Computed values of minimum direct gap and electron affinity for films that contain antimony

Calculated values of minimum direct gap and electron affinity are given below for 13 films that contain antimony. All were obtained with RPBE using GPAW. The crystal structures were relaxed beforehand with PBEsol.

```
crystal,crystal structure,film,minimum direct gap (eV),electron affinity (eV)
Na3Sb(0001),P6_3/mmc,14.2 Å,0.646,2.09
In2SbAs(11-20),P3m1,4.4 Å,1.582,3.44
In2SbP(11-20),P3m1,8.7 Å,1.214,3.51
In2SbN(11-20),R3m,3.9 Å,1.247,3.51
Ga4Sb2AsP(010),Cm,8.3 Å,1.387,3.69
AlGa2Sb3(010),Imm2,19.5 Å,1.032,3.73
GaInSbP(11-20),R3m,8.4 Å,1.040,3.79
Al2Ga4BiSbP4(11-20),–,"8 Å, Bi at the surface",1.265,3.83
Al2SbAs(110),–,"9 Å, As at the surface",1.082,3.93
AlGa2SbP2(11-20),–,"8 Å, Sb at the surface",1.276,4.00
Al2Ga4SbAsP4(11-20),–,"8 Å, As at the surface",1.304,4.06
B2SbAs(11-20),R3m,7.1 Å,0.865,4.29
AlGa2Sb2P(11-20),P3m1,6.3 Å,0.305,4.72
```

Within this set of crystals, the minimum direct gap shows no evident dependence on the electron affinity.